# Results for point defects in crystals that contain phosphorus: maximum gap near the Fermi level, distance to the site's neighbours and change in volume per atom

For 15 point defects in crystals that contain phosphorus we calculated the maximum gap near the Fermi level, distance to the site's neighbours and change in volume per atom with PBE in the unnamed code, and the results are in the table below.

```
crystal     crystal structure                                                                defect  max. gap near the Fermi level (eV)  mean distance to neighbours (Å)  change in volume (%)
AlGa4P5                  Imm2                                                                 20% C                                1.18                           2.0568                  -9.2
Al2GaP3                    Cm                                                                25% Zn                                1.60                           2.3795                  -0.2
AlInP2                  I-4m2                                            Zn-doped, cell of 32 atoms                                1.26                           2.4275                  -0.2
Al2P3H3O9              P6_3/m                                             N-doped, cell of 34 atoms                                4.30                           1.6109                   0.4
Ga3As2P                  P3m1                    5.56% Bi, +0.5% biaxial strain in the (0001) plane                                0.31                           2.6575                   0.6
BP                       R-3m                                                              3.12% Ge                                0.67                           2.1125                   0.6
Al2In2AsP3               Pmm2                                            Ge-doped, cell of 32 atoms                                0.76                           2.4940                   1.0
AlGaIn2P4                P3m1                                            Hg-doped, cell of 32 atoms                                0.62                           2.5564                   1.2
SrHgPBr                  Pmm2                                            Sb-doped, cell of 32 atoms                                0.67                           2.7238                   1.2
Ga2AsP                     Cm                                                               12.5% S                                0.61                           2.4945                   1.3
Li4Zn4AsP3              P-43m                                            Sn-doped, cell of 48 atoms                                0.72                           2.6302                   1.5
Ga3AsP2                    Cm                                                              8.33% Hg                                0.71                           2.5363                   1.6
Al2In5AsP6               Imm2                                                                20% Sn                                0.26                           2.5930                   1.8
GaInP2                 Pmn2_1  Pb-doped, −2.25% biaxial strain in the (001) plane, cell of 32 atoms                                0.44                           2.6821                   2.1
GaP                  wurtzite                                            Pb-doped, cell of 36 atoms                                0.49                           2.6699                   2.6
```

Of all crystals in the table, N-doped Al2P3H3O9 has the largest maximum gap near the Fermi level (4.30 eV) and Al2In5AsP6 with 20% Sn the smallest maximum gap near the Fermi level (0.26 eV). On the whole, the maximum gap near the Fermi level and the distance to the site's neighbours move in opposite directions: a larger maximum gap near the Fermi level tends to come with a smaller distance to the site's neighbours. Sb-doped SrHgPBr and Al2In5AsP6 with 20% Sn do not follow this. The maximum gap near the Fermi level of Sb-doped SrHgPBr is larger (0.67 eV versus 0.26 eV), but its distance to the site's neighbours of 2.7238 Å is larger than the 2.5930 Å of Al2In5AsP6 with 20% Sn.